This table lists volume per atom, density of states near the Fermi level and density for 15 crystals that contain niobium, all calculated with RPBE in SIESTA.

```
crystal                    volume per atom (Å³)  DOS within 0.2 eV of the Fermi level (states/eV per atom)  density (g/cm³)
Nb2VN3 (P-6m2)                           10.414                                                        0.1            7.409
NbCrO4 (Cmmm)                            11.224                                                        0.1            5.151
BaNbO3 (cubic perovskite)                14.399                                                        0.3            6.417
NbO2 (I4_1/amd)                          12.251                                                        0.3            5.643
HfNbCN (R3m)                             11.816                                                        0.3           10.449
NbC (rock salt)                          11.434                                                        0.4            7.619
HfNbN2 (P4/mmm)                          11.505                                                        0.4           10.803
ZrNbN2 (P4/mmm)                          11.659                                                        0.5            7.553
Ti2Nb2VN5 (I4mm)                         10.193                                                        0.5            6.557
NbAl (I4_1/amd)                          17.182                                                        0.6            5.793
TiNbO4 (Cmmm)                            11.563                                                        0.6            4.901
NbSiC2 (P-4m2)                           12.784                                                        0.7            4.709
NbCo3 (Cu3Au type)                       12.321                                                        1.1            9.087
NbRu3 (Cu3Au type)                       15.014                                                        1.2           10.953
TiNbMo (I4mm)                            17.230                                                        1.5            7.605
```

Of all the crystals listed, NbRu3 comes out with the highest density, 10.953 g/cm³, while NbSiC2 has the lowest, 4.709 g/cm³. As far as this table goes, density of states near the Fermi level and density look unrelated. Of the crystals listed, 4 contain oxygen. Their density averages 5.528 g/cm³, against 8.049 g/cm³ for the remaining ones.